Comparison of crystals of space group Pmmm that contain platinum by lattice parameter a and Fermi velocity

Below are 6 crystals of space group Pmmm that contain platinum with their lattice parameter a and Fermi velocity, each calculated in GPAW using PBEsol.

```
crystal	a (Å)	mean Fermi velocity (×10⁵ m/s)
AlCuAgPt	3.627	6.93
CoNiCuPt	3.589	2.32
CoNiPdPt	3.592	2.64
Co2NiPt	2.583	2.88
NbPtSi2	3.242	4.94
Mn2PdPt	2.906	5.17
```

The Fermi velocity and the lattice parameter a show no clear relation here. The lattice parameter a ranges from 2.583 Å for Co2NiPt to 3.627 Å for AlCuAgPt.